In this round I calculated density and volume per atom for 9 crystals of three elements using GPAW with PBE, and I list the values here. The column of mean atomic mass is derived from the formula of each crystal rather than calculated.

| crystal | density (g/cm³) | mean atomic mass (u) | volume per atom (Å³) |
|---|---|---|---|
| Ba3La2Bi3 (P-4m2) | 6.58 | 165 | 41.6 |
| LuNiBi (half-Heusler) | 11.18 | 148 | 21.9 |
| GaW4Se8 (F-43m) | 8.80 | 111 | 20.9 |
| CdPb2S3 (P-3m1) | 6.97 | 104 | 24.7 |
| LaGa3Rh (I4mm) | 7.37 | 90 | 20.3 |
| NiPdGe2 (Pmn2_1) | 8.49 | 78 | 15.2 |
| TaNbC2 (Pmm2) | 10.66 | 74 | 11.6 |
| SrHfO3 (Amm2) | 7.25 | 63 | 14.4 |
| Y2GaN3 (I4/mmm) | 5.96 | 48 | 13.4 |

As far as I can see, the volume per atom tends to follow the mean atomic mass: where the mean atomic mass is higher, the volume per atom is usually larger too. I note an exception in LuNiBi compared with CdPb2S3: its mean atomic mass is higher (148 u versus 104 u), while its volume per atom is smaller (21.9 Å³ versus 24.7 Å³). Among these results, TaNbC2 has the smallest volume per atom (11.6 Å³) and Ba3La2Bi3 the largest volume per atom (41.6 Å³).

Volumes from PBE are usually slightly larger than measured ones, which makes the densities slightly too low.